**Distance to the site's neighbours, maximum gap near the Fermi level and change in volume per atom in gold-doped crystals that contain selenium, calculated values**

PBEsol calculations in the unnamed code supply the distance to the site's neighbours, maximum gap near the Fermi level and change in volume per atom for the 8 gold-doped crystals that contain selenium of this table.

```
crystal      crystal structure                      defect  mean distance to neighbours (Å)  max. gap near the Fermi level (eV)  change in volume (%)
Sn2Pb4Te5Se               P3m1  Au-doped, cell of 36 atoms                            3.019                                 0.2                 -1.47
Zn3Cd3TeSe5               P3m1  Au-doped, cell of 48 atoms                            2.577                                 0.4                  0.32
ZnCd3SeS3                 Ima2  Au-doped, cell of 32 atoms                            2.478                                 0.6                  0.69
Pb7Se2S5                   P-1  Au-doped, cell of 28 atoms                            2.896                                 0.2                 -1.95
Mg3Zn3SeS5                P3m1  Au-doped, cell of 36 atoms                            2.514                                 1.2                  0.55
Zn2Cd2SeS3                 R3m  Au-doped, cell of 48 atoms                            2.448                                 0.5                 -0.89
ZnCu2SiSe4                 I-4  Au-doped, cell of 32 atoms                            2.530                                 0.5                  0.72
Bi2SeO2                 I4/mmm  Au-doped, cell of 25 atoms                            2.546                                 0.6                  5.33
```

As a rule, the distance to the site's neighbours is smaller where the maximum gap near the Fermi level is larger, with some exceptions. Au-doped Mg3Zn3SeS5 runs against this: its maximum gap near the Fermi level is larger than that of Au-doped Zn2Cd2SeS3 (1.2 eV against 0.5 eV), yet its distance to the site's neighbours is larger (2.514 Å against 2.448 Å). For the 5 crystals that contain zinc, the mean distance to the site's neighbours comes to 2.509 Å. For the others it comes to 2.820 Å.